Using VASP with PBEsol, I obtained surface energy and work function for 14 films that contain gold. These are listed in the table.

\begin{tabular}{lrrrr}
\hline
crystal & crystal structure & film & surface energy (J/m²) & work function (eV) \\
\hline
AuPt(10-10) & R-3m & 5.7 Å & 1.7 & 5.562 \\
Mg2Au3(0001) & P-3m1 & 5.6 Å & 0.8 & 3.858 \\
CuAu3(110) & P4/mmm & 4.1 Å & 1.3 & 5.331 \\
CuAuBi(100) & P4/nmm & 10.5 Å & 0.8 & 4.548 \\
Cu3AuSn4(010) & C2/m & 6.3 Å & 1.0 & 4.430 \\
Al4CuAu(110) & Cmme & 4.4 Å & 1.1 & 4.642 \\
Ni2AuSn(001) & Cmcm & 4.3 Å & 1.2 & 4.661 \\
AuRhPb4(100) & I422 & 7.0 Å & 0.5 & 3.623 \\
MnAu4(110) & I4/m & 9.1 Å & 1.4 & 4.973 \\
AuSn2Sb2(001) & C2/c & 13.0 Å & 0.5 & 4.172 \\
GaCoAgAu(110) & P4mm & 8.2 Å & 1.3 & 4.758 \\
AuAsTe2(11-20) & P3m1 & 9.4 Å & 0.1 & 4.535 \\
Al3Ni2Au3(110) & P4mm & 11.5 Å & 1.1 & 4.730 \\
AuSn2(100) & Pbca & 6.9 Å & 0.7 & 4.167 \\
\hline
\end{tabular}

The largest value of surface energy in this set, 1.7 J/m², is that of AuPt(10-10). The smallest, 0.1 J/m², is that of AuAsTe2(11-20). The work function and the surface energy tend to rise together: a larger work function usually comes with a higher surface energy. AuAsTe2(11-20) and Mg2Au3(0001) are an exception. AuAsTe2(11-20) has the larger work function (4.535 eV against 3.858 eV). Yet its surface energy is lower, at 0.1 J/m² against 0.8 J/m². CuAuBi(100) and AuAsTe2(11-20) have nearly the same work function (4.548 eV and 4.535 eV), but clearly different surface energies: 0.8 J/m² and 0.1 J/m².